**A table of bulk modulus and Young's modulus for crystals that contain caesium**

The bulk modulus and Young's modulus of 8 crystals that contain caesium fill the table below. None of these numbers is measured. UPET 0.3.1 computes them all with PET-MAD-S 1.6.

```
crystal              bulk modulus (GPa)  Young's modulus (GPa)
Cs2NaI3 (P-3m1)                      11                   12.6
Cs4Ag2BiSb (Amm2)                    15                   15.8
CsKPb2Br6 (Amm2)                     19                   17.7
Cs5RbI6 (P2/m)                       12                   19.6
Cs4Sn3PbI12 (Im-3m)                  15                   19.8
Cs5RbCl6 (P2/m)                      18                   30.7
Cs2AgAsBr6 (P4/mmm)                  24                   31.4
CsY2AsC (P4mm)                       27                   40.2
```

Between Cs2NaI3, at 12.6 GPa, and CsY2AsC, at 40.2 GPa, lie the Young's moduli of all the other crystals. Crystals with a higher bulk modulus mostly have a higher Young's modulus as well. The trend does not hold for CsKPb2Br6 and Cs4Sn3PbI12. The bulk modulus of CsKPb2Br6 (19 GPa) exceeds that of Cs4Sn3PbI12 (15 GPa), while the Young's modulus of CsKPb2Br6 (17.7 GPa) is lower than the 19.8 GPa of Cs4Sn3PbI12. Split the table in two: 3 crystals contain iodine and average a Young's modulus of 17.3 GPa, and the remaining ones average 27.2 GPa. Whether every one of these crystals can be made is a question such calculations leave open. Some exist only on paper.